Surface energy and mean nearest-neighbour distance of films with (001) faces that contain silver

For 8 films with (001) faces that contain silver, the following table gives the surface energy and mean nearest-neighbour distance as calculated with PET-OMAD-S in UPET.

```
crystal	crystal structure	film	surface energy (J/m²)	mean nearest-neighbour distance (Å)
AgAu2Sn(001)	Cmcm	9.8 Å	0.58	2.8780
ZrAg(001)	P4/nmm	19.6 Å	2.31	2.8651
Ag(001)	fcc	12.0 Å	1.16	2.8450
Al3Ag(001)	C2/m	14.4 Å	0.97	2.7523
CuAgSn(001)	I4/mmm	6.6 Å	0.71	2.7405
AgCl(001)	rock salt	13.6 Å	0.19	2.6979
Cu2AgSn(001)	Cmcm	8.8 Å	0.93	2.6459
AgP2(001)	P2_1/c	14.2 Å	1.07	2.2609
```

The mean nearest-neighbour distance does not follow the surface energy in any obvious way across this set of crystals. Looking down the mean nearest-neighbour distance column, the largest value belongs to AgAu2Sn(001) (2.8780 Å) and the smallest to AgP2(001) (2.2609 Å).